Table of longitudinal speed of sound, Debye temperature, lattice parameter a and bulk modulus for crystals of space group Pm-3m that contain nitrogen

Using UPET, I obtained the longitudinal speed of sound, Debye temperature, lattice parameter a and bulk modulus of 12 crystals of space group Pm-3m that contain nitrogen at the PET-OMAD-S level. These calculated values are listed in the table.

\begin{tabular}{lrrrr}
\hline
crystal & longitudinal speed of sound (km/s) & elastic Debye temperature (K) & a (Å) & bulk modulus (GPa) \\
\hline
HfTa3CN3 & 5.8 & 478.9 & 4.42 & 304.8 \\
Zr3HfN4 & 7.0 & 576.8 & 4.54 & 248.8 \\
ScAl3N4 & 11.1 & 1083.4 & 4.19 & 248.7 \\
ScTi3N4 & 9.6 & 904.7 & 4.26 & 244.2 \\
ScZr3N4 & 8.1 & 700.9 & 4.53 & 237.3 \\
Zr3InN4 & 7.0 & 562.1 & 4.59 & 220.0 \\
Zr4PN3 & 7.1 & 548.7 & 4.76 & 203.7 \\
Sc3GaN4 & 8.9 & 818.5 & 4.42 & 194.9 \\
Lu3TiN4 & 6.1 & 555.5 & 4.55 & 191.7 \\
Y3TiN4 & 7.8 & 678.1 & 4.71 & 170.4 \\
Sc4SeN3 & 8.3 & 696.3 & 4.75 & 165.1 \\
La3InN & 4.0 & 237.4 & 5.10 & 66.3 \\
\hline
\end{tabular}

Of the crystals in the table, ScAl3N4 has the highest Debye temperature, 1083.4 K, and La3InN has the lowest, 237.4 K. Crystals with a higher Debye temperature tend to have a higher longitudinal speed of sound as well, although the trend is not strict. This does not hold for Zr3HfN4 and Zr4PN3. Although Zr3HfN4 has the higher Debye temperature (576.8 K against 548.7 K), its longitudinal speed of sound (7.0 km/s) is lower than that of Zr4PN3 (7.1 km/s). I find a mean Debye temperature of 840.8 K for the 5 crystals that contain scandium, and of 519.6 K for the rest.